Volume per atom, Poisson's ratio and longitudinal speed of sound across crystals that contain niobium

The table below lists volume per atom, Poisson's ratio and longitudinal speed of sound for 8 crystals that contain niobium. All values are calculated, using PET-OMat-S in UPET 0.3.1.

```
crystal     structure  volume per atom (Å³)  Poisson's ratio  longitudinal speed of sound (km/s)
NbV2In           Ama2                16.742           0.3988                                 4.8
Nb5Mo3            R32                17.684           0.3859                                 5.5
TiTaNb2N4        P4mm                10.677           0.3211                                 7.0
Nb3CrC2            Cm                13.264           0.3146                                 6.6
Nb2V3WC3           R3                12.314           0.3099                                 6.5
NbZn2Ni9       P4/mmm                11.697           0.3093                                 5.7
ZrTi2Nb2N5         Cm                10.746           0.2910                                 7.9
Nb5MoN6         P-6m2                10.781           0.2758                                 8.1
```

There is a rough inverse trend. A higher Poisson's ratio mostly comes with a lower longitudinal speed of sound. Compare TiTaNb2N4 with NbZn2Ni9. TiTaNb2N4 has a higher Poisson's ratio (0.3211 against 0.3093). Its longitudinal speed of sound, though, is higher: 7.0 km/s against 5.7 km/s. Nb5MoN6 has the lowest Poisson's ratio here, 0.2758. At the other end is NbV2In, with 0.3988. The 3 crystals that contain nitrogen have a mean Poisson's ratio of 0.2960. The others average 0.3437.